We start from a table of 17 crystals that contain niobium. For each one it gives the formation energy and volume per atom, as calculated with PBE in Quantum ESPRESSO.

| crystal | structure | formation energy (eV/atom) | volume per atom (Å³) |
|---|---|---|---|
| MgNb2S6 | P4_2/mnm | -0.8601 | 21.46 |
| NbAl | R-3m | -0.1033 | 17.38 |
| NbMo4 | I4/mmm | 0.2831 | 16.60 |
| NbV5Sn2 | P-4m2 | -0.0633 | 15.91 |
| Ba4Zr2TiNbO12 | I4/mmm | -3.1184 | 14.37 |
| BaSrHfNbO6 | Pmmm | -3.0602 | 14.14 |
| NbWO5 | Amm2 | -2.3246 | 13.80 |
| Nb4SiCN2 | C2/m | -0.6750 | 13.64 |
| Hf2NbN2 | R3m | -1.3278 | 13.46 |
| NbAgWO6 | R3 | -1.9671 | 13.41 |
| NbNO | I4_1md | -1.6950 | 13.40 |
| NbNiCu2 | F-43m | 0.0009 | 13.19 |
| Nb3B2 | P4/mbm | -0.6620 | 12.72 |
| Ta3Nb2VN6 | P31m | -1.1547 | 11.26 |
| Nb3CN2 | P-6m2 | -0.8781 | 11.12 |
| ZrNb5N6 | Cmmm | -1.1194 | 11.01 |
| Nb2MoCN2 | P-6m2 | -0.6524 | 10.84 |

The volume per atom ranges from 10.84 Å³ for Nb2MoCN2 up to 21.46 Å³ for MgNb2S6. In this table, the volume per atom and the formation energy show no clear relation. Look at NbAgWO6 (volume per atom 13.41 Å³, formation energy -1.9671 eV/atom) and NbNiCu2 (volume per atom 13.19 Å³, formation energy 0.0009 eV/atom): close in the one, clearly apart in the other.

Keep in mind that volumes from PBE tend to be slightly larger than measured ones, which makes the densities slightly too low. Whether all of these crystals can be made is not something such calculations reveal. Some have only been studied on paper.